# Maximum atomic spin moment, density of states near the Fermi level, defect formation energy and maximum shift of a host atom in point defects in crystals that contain cobalt

This table holds maximum atomic spin moment, density of states near the Fermi level, defect formation energy and maximum shift of a host atom of 9 point defects in crystals that contain cobalt. Each value is a PBEsol result from the unnamed code.

| crystal | crystal structure | defect | max. spin moment of an atom (μB) | DOS within 0.4 eV of the Fermi level (states/eV per atom) | defect formation energy (eV) | max. shift of a host atom (Å) |
|---|---|---|---|---|---|---|
| CoS2 | Pa-3 | N interstitial, cell of 25 atoms | 0.00 | 0.65 | 3.6 | 0.512 |
| Co3W | P6_3/mmc | N interstitial, cell of 25 atoms | 0.24 | 0.91 | 0.8 | 0.188 |
| Co9Ge4B2 | I-42m | O interstitial, cell of 31 atoms | 0.40 | 0.90 | 0.6 | 0.377 |
| HfCo2 | cubic Laves | H interstitial, cell of 25 atoms | 0.43 | 1.22 | 0.1 | 0.093 |
| AlCoNiCu | I-4m2 | Co-on-Al antisite, cell of 32 atoms | 1.55 | 1.07 | 1.2 | 0.062 |
| CoNi3Si4 | Pm | Co-on-Si antisite (site 1 of 4), cell of 32 atoms | 1.61 | 0.42 | 2.6 | 0.175 |
| Co5Ni4 | I4/mmm | Co vacancy (next to 6 Co and 6 Ni), cell of 26 atoms | 1.77 | 1.14 | 1.9 | 0.021 |
| FeCoB | Ima2 | Fe vacancy, +1.5% biaxial strain in the (001) plane, cell of 23 atoms | 1.96 | 0.86 | 2.3 | 0.090 |
| Fe8Co3Ni | Pm-3m | Fe-on-Co antisite, cell of 24 atoms | 2.70 | 0.98 | 0.5 | 0.001 |

Crystals with a higher defect formation energy mostly have a lower density of states near the Fermi level. The Co vacancy in Co5Ni4 and the O interstitial in Co9Ge4B2 go against this. The Co vacancy in Co5Ni4 has the higher defect formation energy (1.9 eV against 0.6 eV), yet its density of states near the Fermi level is higher: 1.14 states/eV per atom against 0.90 states/eV per atom. The N interstitial in CoS2 has the highest defect formation energy in the table, 3.6 eV. The H interstitial in HfCo2 has the lowest, 0.1 eV.

Neutral defects only. Exchanged atoms come from or go to the pure elements.